The table below lists the electron affinity, minimum direct gap and ionisation energy of 11 sheets that contain oxygen. All values were calculated with LDA in SIESTA 5.4.2.

```
crystal          form  electron affinity (eV)  minimum direct gap (eV)  ionisation energy (eV)
Tl2O     single layer                    4.28                     0.69                     5.0
Bi2S2O   single layer                    4.47                     0.88                     5.3
SnO          2 layers                    3.71                     2.02                     4.5
PtO2     single layer                    5.47                     2.18                     7.1
CdH2O2   single layer                    2.05                     2.37                     4.4
LiIO4    single layer                    6.52                     2.41                     8.5
CdPb5O6  single layer                    2.09                     2.45                     4.5
ZnH2O2   single layer                    1.19                     2.70                     3.9
ZrMo2O8  single layer                    5.82                     3.22                     8.9
YIO          3 layers                    3.06                     3.57                     6.4
LiHO         4 layers                    0.78                     4.25                     5.0
```

The highest ionisation energy in the table belongs to ZrMo2O8, with 8.9 eV, and the lowest ionisation energy to ZnH2O2, with 3.9 eV. Looking down the table, one sees that the electron affinity mostly follows the ionisation energy: crystals with a higher ionisation energy usually have a larger electron affinity.

The trend does not hold for YIO and Tl2O. Although YIO has the higher ionisation energy of the two (6.4 eV against 5.0 eV), its electron affinity is smaller than that of Tl2O (3.06 eV against 4.28 eV). The 3 crystals that contain hydrogen have a mean ionisation energy of 4.4 eV, compared with 6.3 eV for the remaining crystals.